### Calculated ionisation energy, electron affinity and mean nearest-neighbour distance for films that contain selenium

In this example, CP2K 2026.2 and optB88-vdW were used to calculate the ionisation energy, electron affinity and mean nearest-neighbour distance for 8 films that contain selenium, and the results are collected in the table below.

<table>
<tr><th>crystal</th><th>crystal structure</th><th>film</th><th>ionisation energy (eV)</th><th>electron affinity (eV)</th><th>mean nearest-neighbour distance (Å)</th></tr>
<tr><td>KVSe2(001)</td><td>C2/c</td><td>7.8 Å</td><td>4.298</td><td>4.0</td><td>2.56</td></tr>
<tr><td>SnPbSe2(11-20)</td><td>R-3m</td><td>8.7 Å</td><td>4.735</td><td>3.8</td><td>2.85</td></tr>
<tr><td>PbSe(001)</td><td>rock salt</td><td>9.3 Å</td><td>4.743</td><td>3.9</td><td>3.05</td></tr>
<tr><td>Sc2GeTe2Se2(010)</td><td>Imm2</td><td>8.7 Å</td><td>5.057</td><td>4.3</td><td>2.69</td></tr>
<tr><td>ZnCdTeSe(11-20)</td><td>R3m</td><td>6.4 Å</td><td>5.537</td><td>4.1</td><td>2.56</td></tr>
<tr><td>Hf3Sn3Se4O8(010)</td><td>–</td><td>7 Å, Se at the surface</td><td>5.897</td><td>5.5</td><td>2.15</td></tr>
<tr><td>Ge5Se2O8(001)</td><td>–</td><td>9 Å, Se at the surface</td><td>6.450</td><td>5.3</td><td>1.83</td></tr>
<tr><td>Y6Sc3Al3Se4O14(11-20)</td><td>–</td><td>8 Å, Se at the surface</td><td>6.899</td><td>4.5</td><td>2.05</td></tr>
</table>

As a general pattern, the electron affinity tends to be smaller where the mean nearest-neighbour distance is larger. Some crystals may not follow it. Not every pair follows it. Compare Sc2GeTe2Se2(010) and KVSe2(001): the mean nearest-neighbour distance of Sc2GeTe2Se2(010) is 2.69 Å, that of KVSe2(001) is 2.56 Å, but for the electron affinity we find 4.3 eV for Sc2GeTe2Se2(010) and 4.0 eV for KVSe2(001), so the electron affinity of Sc2GeTe2Se2(010) is larger. Here is another way to group the data. Taking only the 3 crystals that contain oxygen, the mean electron affinity is 5.1 eV. All the others give 4.0 eV.